### Crystals of space group P-43m that contain carbon: density and lattice parameter a

This page collects calculated density and lattice parameter a for 8 crystals of space group P-43m that contain carbon. The calculations used rSCAN as implemented in GPAW. The column for mean atomic mass is taken from the formula of each crystal rather than calculated.

| crystal | density (g/cm³) | a (Å) | mean atomic mass (u) |
|---|---|---|---|
| Ge3C5 | 5.665 | 4.335 | 34.74 |
| Ge7C | 5.462 | 5.409 | 65.05 |
| Si4Ge3C | 3.927 | 5.250 | 42.78 |
| Si4GeC3 | 3.619 | 4.663 | 27.63 |
| SiC7 | 3.414 | 3.792 | 14.02 |
| Si3C5 | 3.270 | 4.185 | 18.04 |
| Si5C3 | 2.928 | 4.643 | 22.06 |
| Si7C | 2.507 | 5.170 | 26.08 |

Sorting by mean atomic mass roughly sorts by lattice parameter a too: a higher mean atomic mass mostly goes with a larger lattice parameter a. The tendency does not hold for Ge3C5 and Si7C. With a mean atomic mass of 34.74 u against 26.08 u, Ge3C5 still has a lattice parameter a of 4.335 Å, which is smaller than the 5.170 Å of Si7C. The lattice parameter a is largest for Ge7C and smallest for SiC7, with values of 5.409 Å and 3.792 Å.